**Computed values for crystals of space group R-3: band gap, volume per atom and bulk modulus**

Calculations with PBE in Quantum ESPRESSO gave the band gap, volume per atom and bulk modulus shown here. The table contains 10 crystals of space group R-3. Do not count the mean atomic mass among the results. You can work it out from the formula.

\begin{tabular}{lrrrr}
\hline
crystal & mean atomic mass (u) & band gap (eV) & volume per atom (Å³) & bulk modulus (GPa) \\
\hline
La2AlBiO6 & 60.98 & 2.0 & 14.2 & 118.2 \\
CaPdBr6 & 78.24 & 0.7 & 30.0 & 20.0 \\
Li2WGeO6 & 36.63 & 2.7 & 9.8 & 160.4 \\
Sc2AlBiO6 & 42.19 & 2.9 & 12.6 & 139.4 \\
MgCoO3 & 26.25 & 0.0 & 9.6 & 167.7 \\
AlGaF6 & 26.34 & 5.8 & 12.1 & 36.5 \\
Si & 28.09 & 0.0 & 18.2 & 80.1 \\
Li2TaSbO6 & 41.26 & 2.9 & 10.8 & 148.2 \\
BePdF6 & 28.68 & 1.4 & 10.7 & 56.3 \\
Cs8BaPbBr12 & 107.58 & 4.0 & 46.6 & 9.7 \\
\hline
\end{tabular}

Which crystal has the highest bulk modulus? It is MgCoO3, at 167.7 GPa. The lowest belongs to Cs8BaPbBr12, at 9.7 GPa. A rough rule holds in this set. A larger volume per atom tends to come with a lower bulk modulus. Treat it as a tendency only. The trend does not hold for every pair. Compare Sc2AlBiO6 with BePdF6. The volume per atom of Sc2AlBiO6 is 12.6 Å³, that of BePdF6 is 10.7 Å³. But the bulk modulus of Sc2AlBiO6 is higher, at 139.4 GPa against 56.3 GPa. Look at the 5 crystals that contain oxygen. On average their bulk modulus is 146.8 GPa. For all the others it is 40.5 GPa. Look at one pair: Li2TaSbO6 and BePdF6. The volume per atom hardly differs (10.8 Å³, 10.7 Å³). The bulk modulus differs a good deal (148.2 GPa, 56.3 GPa).